### Results for copper-doped crystals that contain oxygen: maximum atomic spin moment and gap between filled and empty levels

The following table gives the maximum atomic spin moment and gap between filled and empty levels of 7 copper-doped crystals that contain oxygen. Every value in it was calculated with r2SCAN in the unnamed plane-wave code. The geometries used here come from an earlier relaxation with PBE, which is a different method.

| crystal | crystal structure | defect | max. spin moment of an atom (μB) | gap between filled and empty levels (eV) |
|---|---|---|---|---|
| Mg3Zn2O5 | R-3m | Cu-doped, cell of 40 atoms | 0.6 | 0.00 |
| Cd2SnO4 | Pbam | Cu-doped, cell of 28 atoms | 0.7 | 0.56 |
| MgZnCdO3 | P3m1 | Cu-doped, cell of 24 atoms | 0.7 | 0.94 |
| MgZn2O3 | P3m1 | Cu-doped, cell of 36 atoms | 0.7 | 0.53 |
| Zn5CdO6 | P3m1 | Cu-doped, cell of 36 atoms | 0.6 | 0.00 |
| Mg2SiO4 | spinel | Cu-doped, cell of 56 atoms | 0.7 | 0.00 |
| CdSO4 | Pmn2_1 | Cu-doped, cell of 24 atoms | 0.7 | 1.04 |

The 4 crystals that contain cadmium have a mean gap between filled and empty levels of 0.64 eV, the others one of 0.18 eV. Broadly, I see gap between filled and empty levels and maximum atomic spin moment rising and falling together here, in the sense that a larger gap between filled and empty levels tends to come with a larger maximum atomic spin moment.